## Table of Poisson's ratio, elastic constant C12 and mean nearest-neighbour distance for crystals with the cubic perovskite structure

Below, 14 crystals with the cubic perovskite structure are listed together with their Poisson's ratio, elastic constant C12 and mean nearest-neighbour distance. All values were obtained from calculations with PET-MAD-S 1.6 in UPET.

| crystal | Poisson's ratio | C12 (GPa) | mean nearest-neighbour distance (Å) |
|---|---|---|---|
| AgWO3 | 0.3393 | 133 | 2.1067 |
| CaTiO3 | 0.2488 | 101 | 2.0847 |
| SrNbO3 | 0.2947 | 88 | 2.1867 |
| BaTaO3 | 0.2622 | 80 | 2.2124 |
| SrSnO3 | 0.2378 | 80 | 2.1989 |
| KTaO3 | 0.2336 | 75 | 2.1624 |
| KPtF3 | 0.4312 | 64 | 2.3378 |
| ZnTlF3 | 0.3254 | 61 | 2.2290 |
| NaMoN3 | 0.3123 | 26 | 2.1347 |
| CsSnF3 | 0.3264 | 26 | 2.5596 |
| TlHgCl3 | 0.3504 | 24 | 2.8432 |
| CsHgCl3 | 0.3076 | 21 | 2.8843 |
| CsPbBr3 | 0.3159 | 8 | 3.2145 |
| CsPbI3 | 0.2991 | 5 | 3.4364 |

In most cases, the mean nearest-neighbour distance is smaller where the elastic constant C12 is higher. One departure is seen for BaTaO3, whose elastic constant C12 of 80 GPa is higher than the 26 GPa of NaMoN3, while its mean nearest-neighbour distance of 2.2124 Å is larger than the 2.1347 Å of NaMoN3.